What you see in the table are the formation energy, bulk modulus and volume per atom of 12 crystals of space group P-6m2, calculated with PBEsol using VASP.

```
crystal    formation energy (eV/atom)  bulk modulus (GPa)  volume per atom (Å³)
Nb2VCN2                        −0.948                 318                10.123
Ta2NbCN2                       −1.028                 335                10.846
HfTiC2                         −0.812                 254                10.969
ZrHf3N4                        −1.945                 281                11.453
TiNbCN                         −1.016                 244                11.985
ScAlBi2O6                      −2.194                 156                13.673
YNbSN2                         −1.504                 161                14.527
Ag2AuPd                        −0.042                 151                16.162
Li7Zn                          −0.028                  18                17.572
K2Be2BiAs                      −0.166                  34                25.628
KPb2PCl2                       −0.904                  35                28.147
Cs3BrCl2                       −1.945                  14                42.531
```

The volume per atom spans from 10.123 Å³ for Nb2VCN2 up to 42.531 Å³ for Cs3BrCl2. In general, a larger volume per atom comes with a lower bulk modulus in this table, with some exceptions. Not every pair fits. For KPb2PCl2 the volume per atom is 28.147 Å³ and for Li7Zn it is 17.572 Å³, so KPb2PCl2 is ahead there. Its bulk modulus, however, is higher: 35 GPa for KPb2PCl2, 18 GPa for Li7Zn. If we split the table, the 5 crystals that contain nitrogen average 11.787 Å³ in volume per atom, and the others average 22.097 Å³.